Using RPBE calculations run in Quantum ESPRESSO 7.5, the band gaps were determined for 12 crystals of space group R-3m. The results are shown below. Before these calculations, the structures were relaxed with a different method, PBEsol. Unlike the other columns, the mean atomic mass does not come from the calculations. It is fixed by the formula of each crystal.

\begin{tabular}{lrr}
\hline
crystal & mean atomic mass (u) & band gap (eV) \\
\hline
LiBiS2 & 70.01 & 1.484 \\
Zr4WC5 & 60.88 & 0.000 \\
BaSrMnWO6 & 55.97 & 0.000 \\
ZrMoN2 & 53.80 & 0.000 \\
GaP & 50.35 & 0.857 \\
SrCdF4 & 46.00 & 4.418 \\
MnS & 43.50 & 0.603 \\
VMoC2 & 42.73 & 0.000 \\
GaN & 41.87 & 0.854 \\
Sc2AlInN4 & 35.97 & 1.450 \\
LiGaS2 & 35.20 & 1.363 \\
NaVS2 & 34.51 & 0.000 \\
\hline
\end{tabular}

Comparing the mean atomic mass with the band gap across the table reveals no clear trend.